# Comparison of crystals that contain hafnium by maximum zone-centre phonon frequency without LO shift, elastic constant C44 and elastic constant C12

Here you will find 7 crystals that contain hafnium with their maximum zone-centre phonon frequency without LO shift, elastic constant C44 and elastic constant C12, each value calculated using MACE-MPA-0 as implemented in MACE 0.3.16.

```
crystal             max. phonon at Γ, no LO shift (cm⁻¹)  C44 (GPa)  C12 (GPa)
HfTaPb2O6 (P4/mmm)                                 611.6      47.17         99
Zr3Hf2N5 (I4/mmm)                                  456.0     102.27        217
KHf2AlO6 (Fm-3m)                                   844.1      43.32         63
HfTiN2 (P4/mmm)                                    506.9     108.72        208
Hf3N4 (Fd-3m)                                      691.4      90.42        161
HfAlCo2 (P4/mmm)                                   327.3      95.79        138
Mg7Hf (Fm-3m)                                      236.3      36.64         37
```

At 108.72 GPa, HfTiN2 tops the table in elastic constant C44, while Mg7Hf sits at the bottom with 36.64 GPa. Crystals with a higher elastic constant C12 tend to have a higher elastic constant C44 as well, though the trend has exceptions.

A case that breaks the pattern is Zr3Hf2N5. Its elastic constant C12 of 217 GPa is higher than the 208 GPa of HfTiN2, and yet its elastic constant C44, at 102.27 GPa, is lower than the 108.72 GPa of HfTiN2. A mean elastic constant C44 of 100.47 GPa is found for the 3 crystals that contain nitrogen, against 55.73 GPa for the remaining ones.